Calculated values of distance to the site's neighbours and density of states near the Fermi level for point defects in crystals that contain carbon

For 21 point defects in crystals that contain carbon, the table gives the distance to the site's neighbours and density of states near the Fermi level. The values come from calculations with PBEsol, carried out in GPAW 26.7.0.

```
crystal     crystal structure                                               defect  mean distance to neighbours (Å)  DOS within 0.4 eV of the Fermi level (states/eV per atom)
HfTaNb2C4                Cmmm                                                25% O                           2.3312                                                       0.30
Ta3WC2                   P3m1                           Nb-doped, cell of 24 atoms                           2.1707                                                       0.32
Nb4AlC3              P6_3/mmc                                             16.7% Ga                           2.9893                                                       0.29
Nb2PC                P6_3/mmc                           Zr-doped, cell of 32 atoms                           2.2635                                                       0.32
Ti6AlGaC2              P4/mmm                                             8.33% Mg                           2.0689                                                       0.64
Ta5NbC6                  P2/m                                              8.33% P                           2.4223                                                       0.30
Si3C                    P-4m2     3.33% P, +1.2% biaxial strain in the (001) plane                           2.2599                                                       0.11
Ge7C                    P-3m1                                                25% B                           2.2148                                                       0.15
WMo3C4               P6_3/mmc                            O-doped, cell of 32 atoms                           2.2294                                                       0.29
TiTa3C4                  C2/m                                                25% S                           2.4869                                                       0.40
MoC                   WC type                                             12.5% Fe                           2.1356                                                       0.32
Si2GeC                  P-4m2                           Bi-doped, cell of 32 atoms                           2.6973                                                       0.26
TiNbAlC                 P-3m1                            W-doped, cell of 32 atoms                           2.0906                                                       0.36
TaNbC                    P2/m      12.5% Cl, +1% biaxial strain in the (001) plane                           2.3606                                                       0.42
Si3Ge5Sn3C               P3m1                           Sb-doped, cell of 36 atoms                           2.6658                                                       0.18
LiB3C3                   Amm2                           Cl-doped, cell of 28 atoms                           2.0061                                                       0.26
Ti5TaSi2C4               P3m1                                               25% Ga                           2.9329                                                       0.31
Si3Ge2C                  P3m1  8.33% Ga, +2.25% biaxial strain in the (0001) plane                           2.3996                                                       0.12
ZrHf2C2N                 P3m1     25% Sn, +2.4% biaxial strain in the (0001) plane                           2.3828                                                       0.23
LuNi2B2C               I4/mmm                                               25% Al                           2.2115                                                       0.35
Si4Ge3C                   R3m                           Co-doped, cell of 32 atoms                           1.7898                                                       0.19
```

In these data, the distance to the site's neighbours and the density of states near the Fermi level appear unrelated. Ti6AlGaC2 with 8.33% Mg and W-doped TiNbAlC have nearly the same distance to the site's neighbours, 2.0689 Å and 2.0906 Å. Their densities of states near the Fermi level differ clearly, at 0.64 states/eV per atom and 0.36 states/eV per atom.